**Calculated density and mean nearest-neighbour distance of crystals that contain oxygen**

In the following table I have gathered the density and mean nearest-neighbour distance of 12 crystals that contain oxygen, which were obtained from PET-OMAD-S calculations carried out in UPET. The column for mean atomic mass follows from the formula alone and is therefore not a calculated result.

| crystal | structure | density (g/cm³) | mean nearest-neighbour distance (Å) | mean atomic mass (u) |
|---|---|---|---|---|
| Na2CO3 | P6_3/mmc | 2.38 | 1.69 | 17.66 |
| V2O5 | Pbam | 3.09 | 1.69 | 25.98 |
| LiO | C2/m | 2.16 | 1.73 | 11.47 |
| BaSrTi2O6 | Fm-3m | 5.68 | 2.13 | 41.67 |
| KLaZrTiO6 | F-43m | 5.33 | 2.13 | 41.31 |
| LaAl2BiO6 | P4_2/mcm | 7.64 | 2.02 | 49.78 |
| MgZn5O6 | P-4m2 | 5.24 | 1.97 | 37.27 |
| MoO3 | ReO3 type | 4.39 | 1.90 | 35.99 |
| Li3AsO4 | Pmn2_1 | 3.14 | 1.81 | 19.97 |
| WSnO5 | Amm2 | 6.48 | 1.90 | 54.65 |
| Mg4Se3O | Pm-3m | 4.05 | 2.62 | 43.77 |
| RbAlO2 | Fd-3m | 3.68 | 2.14 | 36.11 |

The mean nearest-neighbour distance and the mean atomic mass appear to be linked, since a larger mean nearest-neighbour distance generally comes with a higher mean atomic mass in this set. When RbAlO2 and WSnO5 are compared, the tendency is reversed: RbAlO2 has the larger mean nearest-neighbour distance, 2.14 Å against 1.90 Å, yet its mean atomic mass is lower, 36.11 u against 54.65 u.